# Data for crystals of four elements: calculated volume per atom and density

We calculated the volume per atom and density of 13 crystals of four elements with MACE-MPA-0. The calculations were run in MACE 0.3.16, and the results are collected in the table below. The mean atomic mass is not a result of the calculations. It follows directly from the chemical formula.

```
crystal       structure  mean atomic mass (u)  volume per atom (Å³)  density (g/cm³)
Ge2BiSb3S8         C222                 69.71                 23.96             4.83
Y2GaSn2As          Amm2                 93.31                 23.92             6.48
Ga4SbAsP2            Cm                 67.19                 23.64             4.72
K2TeBrF6          Fm-3m                 39.97                 23.13             2.87
CaZrCu2Sn2          R3m                 82.64                 21.75             6.31
Ge2CSO               Cc                 41.07                 17.77             3.84
Au2SnPbO4         P-3m1                 97.98                 17.15             9.49
K2ZrAl2O6          R-3m                 29.03                 16.37             2.94
Sr3NbGaO7          I4mm                 44.79                 14.27             5.21
Co2NiRu2Si10        R3m                 43.97                 13.92             5.25
Sc2TaNbO8          Immm                 40.98                 12.24             5.56
Al2Co3Ni2Cu3         Pm                 53.88                 11.90             7.52
V2FeCo5N2          Fmmm                 48.04                 10.38             7.68
```

- The density and the mean atomic mass tend to go together here. Where the density is higher, the mean atomic mass is mostly higher as well.
- Sc2TaNbO8 and Ga4SbAsP2 show an exception. The density is higher for Sc2TaNbO8 (5.56 g/cm³, against 4.72 g/cm³ for Ga4SbAsP2), yet the mean atomic mass of Sc2TaNbO8 is lower: 40.98 u against 67.19 u.
- Ga4SbAsP2 is less dense than Sc2TaNbO8 even though its atoms are heavier. The reason is that they take up more room, 23.64 Å³ per atom against 12.24 Å³, and density is the mean atomic mass divided by the volume per atom.

Whether all of these crystals can be prepared is not something these calculations can answer. Some are known only from calculations.